## Comparison of crystals that contain oxygen by band gaps

The 12 crystals that contain oxygen in the table were treated with RPBE in GPAW, and their band gaps are given as calculated. Geometries come from a separate, earlier relaxation with PBEsol. Unlike the other columns, the mean atomic mass comes from the formula, not from the calculations.

```json
[
  {"crystal": "LiRhO2", "structure": "R-3m", "band gap (eV)": 0.836, "mean atomic mass (u)": 35.46},
  {"crystal": "V2O3", "structure": "R-3c", "band gap (eV)": 0.000, "mean atomic mass (u)": 29.98},
  {"crystal": "Sr2TiNbO6", "structure": "Fm-3m", "band gap (eV)": 0.000, "mean atomic mass (u)": 41.20},
  {"crystal": "SiO2", "structure": "Cc", "band gap (eV)": 6.480, "mean atomic mass (u)": 20.03},
  {"crystal": "TiFeSb2O6", "structure": "Pmm2", "band gap (eV)": 0.000, "mean atomic mass (u)": 44.32},
  {"crystal": "Sr2ZrTiO6", "structure": "I4/m", "band gap (eV)": 2.664, "mean atomic mass (u)": 41.03},
  {"crystal": "Mg2WMoH4O10", "structure": "P1", "band gap (eV)": 4.140, "mean atomic mass (u)": 27.36},
  {"crystal": "NbO2", "structure": "P4_2/mnm", "band gap (eV)": 0.000, "mean atomic mass (u)": 41.63},
  {"crystal": "ZrTiPb2O6", "structure": "Pmm2", "band gap (eV)": 2.340, "mean atomic mass (u)": 64.95},
  {"crystal": "Si3GeO8", "structure": "P2/m", "band gap (eV)": 3.951, "mean atomic mass (u)": 23.74},
  {"crystal": "Mg3B2O6", "structure": "Pnnm", "band gap (eV)": 5.646, "mean atomic mass (u)": 17.32},
  {"crystal": "NaRhO2", "structure": "R-3m", "band gap (eV)": 0.000, "mean atomic mass (u)": 39.47}
]
```

The mean atomic mass broadly decreases as the band gap increases across the table. Compared with V2O3, ZrTiPb2O6 has a larger band gap (2.340 eV against 0.000 eV) but a higher mean atomic mass (64.95 u against 29.98 u), contrary to the trend. Comparing Sr2ZrTiO6 with LiRhO2 gives a further deviation, since Sr2ZrTiO6 combines the larger band gap (2.664 eV, against 0.836 eV for LiRhO2) with the higher mean atomic mass (41.03 u, against 35.46 u).

Measured band gaps are usually larger than those obtained with RPBE.